This memo covers 14 point defects in crystals that contain selenium. For each one the table gives maximum atomic spin moment and maximum gap near the Fermi level, as calculated with PBEsol in VASP.

```
crystal      crystal structure                                                                   defect  max. spin moment of an atom (μB)  max. gap near the Fermi level (eV)
MoSe2                        –                                                            25% Fe, sheet                             1.869                                 0.3
Zn3HgTe2Se2               Pmm2                               Zn vacancy (site 3 of 3), cell of 31 atoms                             0.000                                 0.4
MnZnSe2                    R3m                     Se vacancy (next to 3 Mn and 1 Zn), cell of 27 atoms                             4.319                                 0.4
WTeSe                        –                                       W vacancy, sheet, cell of 35 atoms                             0.141                                 0.5
MoSeS                        –                               Mo-on-Se antisite, sheet, cell of 36 atoms                             1.570                                 0.6
Ga2HgSe4                   I-4                               Ga vacancy (site 2 of 2), cell of 34 atoms                             0.125                                 0.7
GaSe                         –                               Ga-on-Se antisite, sheet, cell of 32 atoms                             0.142                                 0.8
NaCrSe2                   R-3m                                                                 14.3% Mg                             2.907                                 0.8
SrLi4Se2Br2             P4/mmm                                               Sb-doped, cell of 36 atoms                             0.283                                 0.9
RbLiSe                  P4/nmm                                      Li-on-Se antisite, cell of 24 atoms                             0.030                                 0.9
AlGaP2Se8                   C2                                                                 12.5% Cl                             0.150                                 0.9
MgCdSeS                   Pmm2                                                P-doped, cell of 32 atoms                             0.223                                 1.1
SrSe                    I4/mmm  H interstitial, +3% biaxial strain in the (001) plane, cell of 33 atoms                             0.192                                 1.1
SrLi4Se2I2              P4/mmm                                               Te-doped, cell of 36 atoms                             0.305                                 2.0
```

There is no obvious pattern connecting maximum gap near the Fermi level with maximum atomic spin moment in the table. Crystals that contain strontium (3 of them) average 1.3 eV in maximum gap near the Fermi level, compared with 0.7 eV for the remainder. Te-doped SrLi4Se2I2 comes out on top for maximum gap near the Fermi level with 2.0 eV, while MoSe2 with 25% Fe sits at the bottom with 0.3 eV.